## Point defects in crystals that contain iridium, distance to the site's neighbours and density of states near the Fermi level

The table lists the distance to the site's neighbours and density of states near the Fermi level of 8 point defects in crystals that contain iridium, calculated with PBE in VASP 6.6.1.

| crystal | crystal structure | defect | mean distance to neighbours (Å) | DOS within 0.4 eV of the Fermi level (states/eV per atom) |
|---|---|---|---|---|
| Al8Cu2PtIr | C222 | Sn-doped, cell of 36 atoms | 3.0506 | 0.4 |
| Al2CuIr | Pmmm | 6.25% Si, −3% biaxial strain in the (100) plane | 2.7664 | 0.3 |
| Pt4Ir | I4/m | 4.17% Ga | 2.7655 | 1.3 |
| CoIr | P4/nmm | 12.5% Mn | 2.6636 | 1.2 |
| ScIr2 | cubic Laves | 25% Pt | 2.6253 | 0.9 |
| Al4CuIr | I422 | Ni-doped, cell of 24 atoms | 2.5249 | 0.4 |
| Ir2P | antifluorite | C-doped, cell of 24 atoms | 2.3368 | 0.4 |
| Na2IrO3 | C2/m | 16.7% Bi | 2.2692 | 0.4 |

- No clear connection between the density of states near the Fermi level and the distance to the site's neighbours can be seen here.
- For the 3 crystals that contain copper, the density of states near the Fermi level averages 0.4 states/eV per atom, compared with 0.8 states/eV per atom for all others.
- The density of states near the Fermi level ranges from 0.3 states/eV per atom for Al2CuIr with 6.25% Si to 1.3 states/eV per atom for Pt4Ir with 4.17% Ga.